Change in volume per atom, distance to the site's neighbours and maximum gap near the Fermi level across point defects in crystals that contain zinc

This memo reports change in volume per atom, distance to the site's neighbours and maximum gap near the Fermi level for 12 point defects in crystals that contain zinc. All values come from r2SCAN calculations in the unnamed code.

```
crystal	crystal structure	defect	change in volume (%)	mean distance to neighbours (Å)	max. gap near the Fermi level (eV)
Cu2ZnSnSe4	I-4	Li-doped, cell of 40 atoms	-1.31	2.5050	0.2
ZnAg2SnS4	Pmn2_1	As-doped, cell of 32 atoms	0.85	2.5378	0.5
ZnGeAs2	I-42d	Si-doped, cell of 40 atoms	-0.48	2.3734	0.7
ZnTe	P6_422	Se-doped, cell of 24 atoms	-1.76	2.5493	0.9
Zn2SiGeAs4	I-4	Al-doped, cell of 32 atoms	0.54	2.4365	1.0
Mg3Zn5O8	Cm	Ag-doped, cell of 32 atoms	1.90	2.2079	1.4
MgZn4Te2Se3	Cm	16.7% As	-0.36	2.4039	1.7
ZnSnO3	R-3	7.14% Ta	0.57	2.0066	2.2
Mg3Zn2O5	I4/mmm	In-doped, cell of 50 atoms	2.80	2.1785	2.4
Zn2SiSnO6	R3	In-doped, cell of 40 atoms	2.98	2.1016	2.8
ZnCN2	I-42d	Hg-doped, cell of 48 atoms	2.15	2.2686	3.0
Mg3ZnO4	Cmmm	Al-doped, cell of 48 atoms	1.00	1.9790	4.0
```

Crystals with a larger change in volume per atom mostly have a larger maximum gap near the Fermi level as well. As-doped ZnAg2SnS4 and MgZn4Te2Se3 with 16.7% As go the other way. As-doped ZnAg2SnS4 has the larger change in volume per atom, 0.85 % against -0.36 %, and still its maximum gap near the Fermi level is smaller, 0.5 eV against 1.7 eV.

The tendency also fails for In-doped Mg3Zn2O5 relative to Al-doped Mg3ZnO4. The change in volume per atom of In-doped Mg3Zn2O5 is larger, at 2.80 % against 1.00 %, but its maximum gap near the Fermi level is smaller, at 2.4 eV against 4.0 eV. In-doped Zn2SiSnO6 has the largest change in volume per atom in the table, at 2.98 %, and Se-doped ZnTe the smallest, at -1.76 %. Splitting the table, the 5 crystals that contain oxygen give a mean change in volume per atom of 1.85 %, the remaining ones -0.05 %.